Results for density, formation energy and volume per atom of crystals that contain gold

In the table that follows, 9 crystals that contain gold are listed together with their density, formation energy and volume per atom, as calculated with SevenNet-0 in SevenNet. The mean atomic mass is included for comparison. It is obtained from the formula rather than from the calculations.

```
crystal	structure	density (g/cm³)	formation energy (eV/atom)	mean atomic mass (u)	volume per atom (Å³)
Au2IO3	R-3m	8.8	0.032	94.81	17.83
Au2Pd	I4/mmm	16.1	-0.067	166.79	17.24
Rb3AuO2	R-3c	5.1	-0.993	80.90	26.57
Y2AgAuO4	P-6m2	6.6	-2.276	68.33	17.08
CuAuO2	R-3m	8.7	-0.062	73.13	14.02
InCuAu	P6_3/mmc	12.0	-0.030	125.11	17.33
In2Ag2Au3Sn2	Imm2	9.8	-0.139	141.52	23.97
K2InAuI6	P4/mmm	4.5	-0.863	115.14	42.05
In2Au	R3m	9.8	-0.113	142.20	24.03
```

At one end of the range lies Au2Pd, with a density of 16.1 g/cm³, and at the other end lies K2InAuI6, with a density of 4.5 g/cm³. In general, a higher mean atomic mass is accompanied by a higher density, although the relation is not strict. Comparison of K2InAuI6 with CuAuO2 shows a departure from this pattern. The mean atomic mass of K2InAuI6 is higher (115.14 u compared with 73.13 u), whereas its density is lower (4.5 g/cm³ compared with 8.7 g/cm³). That K2InAuI6 is less dense than CuAuO2, although its atoms are heavier, is due to the greater room they occupy. Each atom in K2InAuI6 takes up 42.05 Å³ on average, as against 14.02 Å³ in CuAuO2. Averaged over the 4 crystals that contain oxygen, the density amounts to 7.3 g/cm³. For the rest of the table the corresponding mean is 10.4 g/cm³.